**Calculated electron affinity, minimum direct gap and ionisation energy of films with (001) faces**

Below are the electron affinity, minimum direct gap and ionisation energy of 18 films with (001) faces. All values come from PBEsol calculations run in GPAW.

| crystal | crystal structure | film | electron affinity (eV) | minimum direct gap (eV) | ionisation energy (eV) |
|---|---|---|---|---|---|
| YN(001) | rock salt | 7.3 Å | 3.0 | 0.2 | 3.2 |
| Ge(001) | Cmcm | 19.8 Å, H-capped | 4.0 | 0.3 | 4.2 |
| Rh4SbAs3Te4(001) | – | 12 Å, Sb at the surface | 4.6 | 0.3 | 4.8 |
| Sc2InN3(001) | Immm | 14.4 Å | 3.4 | 0.3 | 3.7 |
| Li2Cu4S3(001) | – | 8 Å, Li at the surface | 2.6 | 0.5 | 3.1 |
| InSe(001) | Pnnm | 10.3 Å | 4.8 | 0.6 | 5.4 |
| Sn(001) | diamond | 6.5 Å, H-capped | 3.9 | 1.2 | 5.0 |
| BaS2(001) | Cmcm | 15.0 Å | 3.0 | 1.5 | 3.8 |
| Ti3SeO5(001) | – | 14 Å, Se at the surface | 5.1 | 1.9 | 6.7 |
| Ba2SnO4(001) | I4/mmm | 6.6 Å | 1.3 | 2.5 | 3.7 |
| HfTiO4(001) | P2_1 | 10.2 Å | 1.7 | 2.5 | 4.2 |
| SrO(001) | rock salt | 15.4 Å | 1.1 | 2.6 | 3.7 |
| MgSiO3(001) | C2/m | 11.0 Å | 3.4 | 2.7 | 6.2 |
| C(001) | Ia-3 | 4.5 Å, H-capped | 1.1 | 2.8 | 3.9 |
| PbSO3(001) | Pnma | 10.2 Å | 2.6 | 3.5 | 6.1 |
| K2MgH2F2(001) | I4/mmm | 13.3 Å | 0.7 | 3.8 | 4.3 |
| HfO2(001) | I4_1/amd | 7.8 Å | 2.3 | 3.8 | 6.0 |
| NaBH4(001) | P4_2/nmc | 8.7 Å | 0.9 | 5.8 | 6.7 |

The minimum direct gap is largest for NaBH4(001) (5.8 eV) and smallest for YN(001) (0.2 eV). The minimum direct gap and the electron affinity mostly move in opposite directions here. A crystal with a larger minimum direct gap usually has a smaller electron affinity. For Ti3SeO5(001) against YN(001) it works the other way: the larger minimum direct gap belongs to Ti3SeO5(001) (1.9 eV against 0.2 eV), but the electron affinity of Ti3SeO5(001) is larger (5.1 eV against 3.0 eV). We see this again when comparing MgSiO3(001) with Li2Cu4S3(001). The minimum direct gap is 2.7 eV for MgSiO3(001) and 0.5 eV for Li2Cu4S3(001), and the electron affinity is 3.4 eV and 2.6 eV respectively, so MgSiO3(001) combines the larger minimum direct gap with the larger electron affinity of the two.